## Results for tantalum-doped crystals: change in volume per atom and distance to the site's neighbours

Here you find 12 tantalum-doped crystals. For each of them, the change in volume per atom and distance to the site's neighbours were calculated with MACE-MPA-0 in MACE, and the table shows the results.

\begin{tabular}{lrrrr}
\hline
crystal & crystal structure & defect & change in volume (\%) & mean distance to neighbours (Å) \\
\hline
HfOs2 & P6\_3/mmc & Ta-doped, cell of 36 atoms & -0.526 & 3.07 \\
CdTe & zinc blende & Ta-doped, cell of 32 atoms & 0.648 & 2.70 \\
Ti4Co4SbAs3 & P-43m & Ta-doped, cell of 24 atoms & 0.468 & 2.48 \\
ReTeS & F-43m & Ta-doped, cell of 24 atoms & 1.368 & 2.40 \\
ScN & rock salt & Ta-doped, cell of 32 atoms & -1.431 & 2.17 \\
BiFeO3 & R3c & Ta-doped, cell of 40 atoms & -0.408 & 2.05 \\
KNbO3 & Amm2 & Ta-doped, cell of 40 atoms & -0.659 & 2.04 \\
ZrHfO4 & I-4m2 & Ta-doped, cell of 30 atoms & -1.128 & 2.02 \\
Ba2ZnWO6 & Fm-3m & Ta-doped, cell of 40 atoms & 0.211 & 2.02 \\
SrZrTeO6 & P312 & Ta-doped, cell of 54 atoms & -0.438 & 2.02 \\
InN & wurtzite & Ta-doped, cell of 36 atoms & 0.285 & 1.99 \\
W3MoO12 & P4mm & Ta-doped, cell of 32 atoms & 0.560 & 1.94 \\
\hline
\end{tabular}

In this table, the change in volume per atom and the distance to the site's neighbours show no clear relation.